We calculate the densities of states near the Fermi level of 11 crystals of space group C222 with LAK, using VASP 6.6.1, and collect the results in the table below. The crystal structures were relaxed with r2SCAN before these calculations. Unlike the other columns, the mean atomic mass comes from the chemical formula, not from a calculation.

| crystal | mean atomic mass (u) | DOS within 0.2 eV of the Fermi level (states/eV per atom) |
|---|---|---|
| HfNb2Si6 | 59.20 | 0.21 |
| Ti2TaAl6 | 48.73 | 0.96 |
| Ta3Si2Ge4 | 98.84 | 0.34 |
| ZrTa2Si6 | 69.07 | 0.20 |
| V2H | 34.30 | 0.63 |
| Si5Pb3 | 95.25 | 0.42 |
| NiAuSn8 | 120.53 | 0.35 |
| Ga5Pb3 | 121.28 | 0.41 |
| HfV2Si6 | 49.88 | 0.27 |
| Ge5Pb3 | 123.09 | 0.45 |
| HfTa2Si6 | 78.77 | 0.19 |

The mean atomic mass goes up and down with no clear dependence on the density of states near the Fermi level. Of all entries, Ti2TaAl6 shows the highest density of states near the Fermi level (0.96 states/eV per atom) and HfTa2Si6 the lowest (0.19 states/eV per atom).